Sheets that contain platinum compared by minimum direct gap and ionisation energy

We calculated the minimum direct gap and ionisation energy of 10 sheets that contain platinum with HSE06@PBE, using GPAW, and list them in the table. All structures had been relaxed with PBE+D3(BJ) before the properties were calculated with a different method.

```
crystal                        form  minimum direct gap (eV)  ionisation energy (eV)
PtTe2       turned 180°, Te over Te                    0.870                   4.783
PtSe2          parallel, Se over Pt                    1.696                   5.392
HfPt2Se6               single layer                    1.601                   5.530
HfPtSe4                    2 layers                    1.314                   5.553
Hf4PtSe2S8             single layer                    1.780                   6.320
PtSnS4                     3 layers                    2.110                   6.533
HfPtS4                     2 layers                    1.990                   6.552
PtS2          turned 180°, S over S                    2.276                   6.615
PdPtCl4                    2 layers                    2.499                   7.386
PtO2                   single layer                    3.714                   8.162
```

Crystals with a higher ionisation energy tend to have a larger minimum direct gap as well. One exception is HfPtSe4, which has a higher ionisation energy than PtSe2 (5.553 eV against 5.392 eV) but a smaller minimum direct gap (1.314 eV against 1.696 eV). The largest minimum direct gap belongs to PtO2 (3.714 eV) and the smallest to PtTe2 (0.870 eV).